### Crystals of space group P4/mmm and their calculated Drude plasma energy, Fermi velocity, minimum optical phonon frequency and bulk modulus

Listed below are the calculated Drude plasma energy, Fermi velocity, minimum optical phonon frequency and bulk modulus of 10 crystals of space group P4/mmm. The calculations were done with r2SCAN in the unnamed plane-wave code.

| crystal | Drude plasma energy (eV) | mean Fermi velocity (×10⁵ m/s) | min. optical phonon at Γ (cm⁻¹) | bulk modulus (GPa) |
|---|---|---|---|---|
| TiNbCN | 7.47 | 7.75 | 237.65 | 301.2 |
| ZrTiN2 | 7.76 | 7.39 | 224.16 | 271.5 |
| TaNbC2 | 7.89 | 9.06 | 181.36 | 325.9 |
| AlCo2W | 4.85 | 4.72 | 154.92 | 250.2 |
| TaVW2 | 7.69 | 5.70 | 139.16 | 254.9 |
| AgRu3 | 6.93 | 3.79 | 106.57 | 231.1 |
| NbAl2Ir | 5.50 | 5.10 | 105.81 | 192.4 |
| AgAu | 8.70 | 12.60 | 92.32 | 129.0 |
| Hf2AlCu | 4.20 | 3.91 | 86.50 | 125.2 |
| CoNiSn2 | 4.80 | 4.04 | 70.57 | 135.7 |

Of all entries, AgAu shows the highest Drude plasma energy, at 8.70 eV, while Hf2AlCu shows the lowest Drude plasma energy, at 4.20 eV. Looking down the table, one sees that the Fermi velocity mostly follows the Drude plasma energy: crystals with a higher Drude plasma energy usually have a higher Fermi velocity.

AgRu3 is an exception to this trend: its Drude plasma energy is higher than that of AlCo2W (6.93 eV against 4.85 eV), yet its Fermi velocity is lower (3.79 ×10⁵ m/s against 4.72 ×10⁵ m/s). For the 3 crystals that contain aluminium, the mean Drude plasma energy comes to 4.85 eV. The other crystals give a mean of 7.32 eV.